# Poisson's ratio, transverse speed of sound and Young's modulus of crystals that contain tin

The Poisson's ratio, transverse speed of sound and Young's modulus given below were computed for 9 crystals that contain tin at the PET-OMAD-S level, with UPET used for all runs.

| crystal | structure | Poisson's ratio | transverse speed of sound (km/s) | Young's modulus (GPa) |
|---|---|---|---|---|
| In3Au2Sn | R3m | 0.415 | 1.1 | 34.4 |
| Si2SnC | Pmm2 | 0.372 | 2.5 | 78.5 |
| Zn2SiSnBi4 | I-4 | 0.323 | 1.5 | 45.1 |
| GeSn2Se4 | C2/m | 0.305 | 1.8 | 51.9 |
| Ti2Sn | P6_3/mmc | 0.296 | 2.8 | 139.0 |
| HfTi3Ni4Sn4 | P-43m | 0.272 | 2.9 | 177.9 |
| HfSnS4 | I-4 | 0.251 | 1.3 | 18.3 |
| MgSnB2O6 | R-3 | 0.250 | 4.4 | 218.2 |
| Si4GeSnC6 | Cm | 0.205 | 5.5 | 336.6 |

Where a crystal has a higher Poisson's ratio than another, its transverse speed of sound is in most cases lower. Exceptions exist, such as Si2SnC compared with HfSnS4. The Poisson's ratio of Si2SnC (0.372) is higher than that of HfSnS4 (0.251), but its transverse speed of sound (2.5 km/s) is higher than 1.3 km/s.

These results say nothing about whether all the crystals can be produced. Some of them are purely hypothetical.